Calculated maximum gap near the Fermi level and maximum atomic spin moment of point defects in crystals that contain oxygen

This table gives calculated maximum gap near the Fermi level and maximum atomic spin moment for 12 point defects in crystals that contain oxygen. The method is WC, and the calculations were done in SIESTA 5.4.2. Relaxation of the structures was done earlier, using r2SCAN.

```
crystal    crystal structure                                             defect  max. gap near the Fermi level (eV)  max. spin moment of an atom (μB)
ScAl3O6                   R3                                            16.7% N                                3.31                              0.74
SnSiO4                C222_1                       Si vacancy, cell of 23 atoms                                0.61                              1.12
Zn4GeSnO8              F-43m                Sn-on-Zn antisite, cell of 28 atoms                                0.47                              0.00
WO3                   P6/mmm                                           16.7% Ti                                0.54                              0.00
YAlO3                    R32                         Zr-doped, cell of 40 atoms                                3.47                              0.52
HfTi2VO8                  Pm  Hf-on-Ti antisite (site 2 of 2), cell of 24 atoms                                1.04                              0.97
AgReO4                I4_1/a                          W-doped, cell of 24 atoms                                1.88                              0.14
InGaZnO4                 R3m                         Li-doped, cell of 49 atoms                                1.44                              0.24
Li6BrClO2             P4/mmm                       Br vacancy, cell of 39 atoms                                2.33                              0.08
TiO2                I4_1/amd                       Ti vacancy, cell of 29 atoms                                1.83                              0.81
ZnIn4CdO8              F-43m                                            12.5% N                                0.29                              0.58
MnCO3                   R-3c                        C vacancy, cell of 39 atoms                                0.77                              4.56
```

Sorted by maximum atomic spin moment, the crystals show no orderly pattern in their maximum gaps near the Fermi level.